### Table of density and maximum zone-centre phonon frequency without LO shift for crystals of space group P-4m2

MACE-MPA-0 calculations in MACE 0.3.16 give the density and maximum zone-centre phonon frequency without LO shift of the 8 crystals of space group P-4m2 listed here.

```
crystal     density (g/cm³)  max. phonon at Γ, no LO shift (cm⁻¹)
MgZn3O4               4.774                                   568
MgZn2CdTe4            4.940                                   258
ZrGe2Sn               4.961                                   170
Ba3Sr2Bi3             5.787                                   106
AlGaBi2               6.501                                   253
HfNbGe2O8             7.026                                   703
HfGe2SnO8             7.221                                   741
Co3Ni3PtW            12.660                                   224
```

The density ranges from 4.774 g/cm³ for MgZn3O4 to 12.660 g/cm³ for Co3Ni3PtW. Here the maximum zone-centre phonon frequency without LO shift says little about the density. Such calculations leave open whether all of these crystals can be made. Several exist only on paper.